All values in the table were calculated with rev-vdW-DF2 using VASP. They cover the layer spacing, electron affinity, energy above the bulk and band gap of 6 sheets that contain silicon.

\begin{tabular}{lrrrr}
\hline
crystal & layer spacing (Å) & electron affinity (eV) & energy above the bulk (J/m²) & band gap (eV) \\
\hline
GeSiO3 & 6.64 & 2.458 & 0.22 & 3.209 \\
SiH & 4.96 & 3.202 & 0.20 & 2.116 \\
Si3H & 11.39 & 3.936 & 0.22 & 0.883 \\
SiP & 6.78 & 4.159 & 0.33 & 1.538 \\
CrSiTe3 & 6.84 & 4.728 & 0.32 & 0.451 \\
ScSiTe3 & 7.09 & 4.954 & 0.30 & 0.515 \\
\hline
\end{tabular}

A larger band gap mostly goes with a smaller electron affinity. The trend does not hold for SiP compared with Si3H. With a band gap of 1.538 eV against 0.883 eV, SiP still has the larger electron affinity, 4.159 eV against 3.936 eV. GeSiO3 marks the upper end of the band gap range with 3.209 eV, and CrSiTe3 the lower end with 0.451 eV.